## Crystals of space group I-42d: calculated minimum direct gaps

Consider the 9 crystals of space group I-42d in the table below, whose minimum direct gaps have been obtained from PBEsol+D3(BJ) calculations run in GPAW. The calculations were done on structures relaxed beforehand with a separate method, PBEsol. Note that the column for the mean atomic mass comes from the formula alone and not from the calculations.

```
crystal,minimum direct gap (eV),mean atomic mass (u)
SiS2,2.99,30.74
CaGeN2,2.80,35.18
GeS2,2.60,45.58
AlAgS2,1.80,49.74
ZnSiAs2,1.03,60.83
SnS2,1.72,60.94
CdSiAs2,0.58,72.58
GaCuSe2,0.15,72.80
GaCuTe2,0.37,97.12
```

The minimum direct gap is largest for SiS2, at 2.99 eV, and smallest for GaCuSe2, at 0.15 eV. The mean atomic mass and the minimum direct gap tend to move in opposite directions: where the mean atomic mass is higher, the minimum direct gap is usually smaller. A case that runs against it is SnS2, whose mean atomic mass of 60.94 u exceeds the 60.83 u of ZnSiAs2, while its minimum direct gap of 1.72 eV is larger than the value for ZnSiAs2, 1.03 eV. Among the crystals, 4 contain sulfur. Their mean minimum direct gap is 2.28 eV, against 0.99 eV for the others.